The table below lists volume per atom and density of states at the Fermi level for 7 crystals that contain selenium. All values were calculated with PBE+D3(BJ) in VASP 6.6.1.

| crystal | structure | volume per atom (Å³) | DOS at the Fermi level (states/eV per atom) |
|---|---|---|---|
| Ta2SeS3 | P3m1 | 19.09 | 0.796 |
| ReSeS | R3m | 17.87 | 0.705 |
| Ti2Te3Se | P3m1 | 24.79 | 0.409 |
| ZrTiSe4 | P2/m | 22.35 | 0.210 |
| GaSbTe2Se | R3m | 27.00 | 0.162 |
| HfSnSe2S2 | P2/m | 23.81 | 0.146 |
| ScSbTe2Se | R3m | 27.74 | 0.010 |

In this set, the density of states at the Fermi level spans 0.010 states/eV per atom (ScSbTe2Se) to 0.796 states/eV per atom (Ta2SeS3). The volume per atom and the density of states at the Fermi level broadly move in opposite directions: where the volume per atom is larger, the density of states at the Fermi level is mostly lower. For Ta2SeS3 and ReSeS the pattern is reversed: Ta2SeS3 leads in volume per atom (19.09 Å³ against 17.87 Å³), yet its density of states at the Fermi level is higher (0.796 states/eV per atom against 0.705 states/eV per atom). For the 3 crystals that contain sulfur, the density of states at the Fermi level averages 0.549 states/eV per atom. The other crystals average 0.198 states/eV per atom.